## Calculated shear modulus and Poisson's ratio for crystals of space group Imm2

Shear modulus and Poisson's ratio of 6 crystals of space group Imm2, from PET-OMat-S+D3(BJ) calculations in UPET 0.3.1. Unlike the other columns, mean atomic mass follows directly from the formula.

```
crystal   shear modulus (GPa)  Poisson's ratio  mean atomic mass (u)
ZnHg4Te5                14.11             0.34                 150.6
W2TeS3                  35.14             0.23                  98.6
WMo3S8                  37.01             0.24                  60.7
AgSi2P3                 38.67             0.31                  42.8
AuSi2P3                 45.03             0.31                  57.7
CuSi2P3                 52.27             0.28                  35.4
```

On the whole, the higher the mean atomic mass, the lower the shear modulus. An exception is AuSi2P3: its mean atomic mass is higher than that of AgSi2P3 (57.7 u against 42.8 u), yet its shear modulus is higher (45.03 GPa against 38.67 GPa). Of all entries, CuSi2P3 has the highest shear modulus and ZnHg4Te5 the lowest shear modulus, with 52.27 GPa and 14.11 GPa.